# Table of shear modulus, elastic constant C13 and maximum zone-centre phonon frequency without LO shift for crystals that contain silicon

The table holds calculated shear modulus, elastic constant C13 and maximum zone-centre phonon frequency without LO shift. It covers 8 crystals that contain silicon. The calculations used PET-MAD-S 1.6 in UPET 0.3.1.

| crystal | structure | shear modulus (GPa) | C13 (GPa) | max. phonon at Γ, no LO shift (cm⁻¹) |
|---|---|---|---|---|
| YNi2Si2 | I4/mmm | 72.89 | 103 | 368.8 |
| ZnSiBi2 | R3m | 19.71 | 22 | 329.1 |
| Si3Ge5Sn2 | I-4m2 | 35.83 | 47 | 381.8 |
| Si5Ge6Sn | P3m1 | 41.78 | 37 | 407.2 |
| Si7SnC8 | P3m1 | 155.69 | 60 | 923.1 |
| TiNb2Si2 | P4/mbm | 111.63 | 90 | 443.8 |
| CuAgSi | P6_3/mmc | 12.35 | 91 | 269.1 |
| TaNbSi2 | P4/mmm | 57.12 | 39 | 386.0 |

The maximum zone-centre phonon frequency without LO shift ranges from 269.1 cm⁻¹ for CuAgSi to 923.1 cm⁻¹ for Si7SnC8. In most cases a higher maximum zone-centre phonon frequency without LO shift goes with a higher shear modulus. This is a tendency, not a law.

Compare Si5Ge6Sn and YNi2Si2. The maximum zone-centre phonon frequency without LO shift of Si5Ge6Sn is higher: 407.2 cm⁻¹ against 368.8 cm⁻¹. But its shear modulus is lower: 41.78 GPa against 72.89 GPa. The mean maximum zone-centre phonon frequency without LO shift is 570.7 cm⁻¹ for the 3 crystals that contain tin, and 359.4 cm⁻¹ for the rest.